### Crystals that contain sodium, effective electron mass and mean nearest-neighbour distance

For 12 crystals that contain sodium I calculated the effective electron mass and mean nearest-neighbour distance with PBEsol, running the calculations in Quantum ESPRESSO. The table lists the results.

```
crystal    structure  electron mass (mₑ)  mean nearest-neighbour distance (Å)
Na2Cd3Te4      P-43m                 0.1                               2.8950
NaIn2AgS4       C2/m                 0.2                               2.6510
NaInO2      P6_3/mmc                 0.2                               2.1368
Na3S2O            P3                 0.3                               2.0846
Na5Li3O4       P-43m                 0.4                               2.2585
NaInCl4         R-3m                 0.4                               2.6454
NaS         P6_3/mmc                 0.5                               2.5185
Na3InF6        Fm-3m                 0.6                               2.2537
CsNa2ScF6       I4/m                 0.6                               2.1915
NaLiCO3         C2/m                 0.7                               1.5792
NaLi2F3         P2/m                 0.7                               2.0922
Cs2NaYBr6      Fm-3m                 1.2                               3.0056
```

The effective electron mass ranges from 0.1 mₑ for Na2Cd3Te4 up to 1.2 mₑ for Cs2NaYBr6. The effective electron mass and the mean nearest-neighbour distance do not follow each other in any clear way here.